For 19 crystals that contain silicon, the density and volume per atom were calculated with PBE using VASP 6.6.1. The results are collected in the following table.

| crystal | structure | density (g/cm³) | volume per atom (Å³) |
|---|---|---|---|
| CoNi6IrSi4Ge4 | Pm | 7.893 | 13.230 |
| CoNi2PtSi8 | P4mm | 5.931 | 13.907 |
| FeSi3 | Fm-3m | 4.696 | 12.386 |
| Si2C | Cm | 2.915 | 12.945 |
| Si6GeC | Pm | 2.933 | 17.919 |
| SiSnPb | Pm | 6.009 | 32.609 |
| Pd6SiGe2 | P3 | 9.866 | 15.183 |
| NiPt3Si4 | I4mm | 11.116 | 14.123 |
| Ti2VSiC2 | P6_3mc | 4.779 | 11.513 |
| LaPtSi | I4_1md | 8.971 | 22.339 |
| Si5Ge3Sn3C5 | R3m | 4.815 | 16.693 |
| CoNiRu6Si4 | Pm | 9.084 | 12.740 |
| CoPtSi2 | P2_1 | 10.028 | 12.841 |
| V6NiSi | Pm-3 | 6.321 | 12.886 |
| PrAg2Si2 | I4/mmm | 7.049 | 19.450 |
| HfNbW2Si4 | Pmm2 | 9.775 | 15.956 |
| W4Si7Ge | Pm | 10.004 | 13.896 |
| HfSi4Ge5 | I-4m2 | 4.675 | 23.231 |
| LaSc3Si4Ge4 | C222 | 4.718 | 19.847 |

Comparing the columns for volume per atom and density reveals no consistent trend. For reference, density equals mean atomic mass over volume per atom. When mass is expressed in u and volume in Å³, the factor 1.6605 converts the quotient to g/cm³.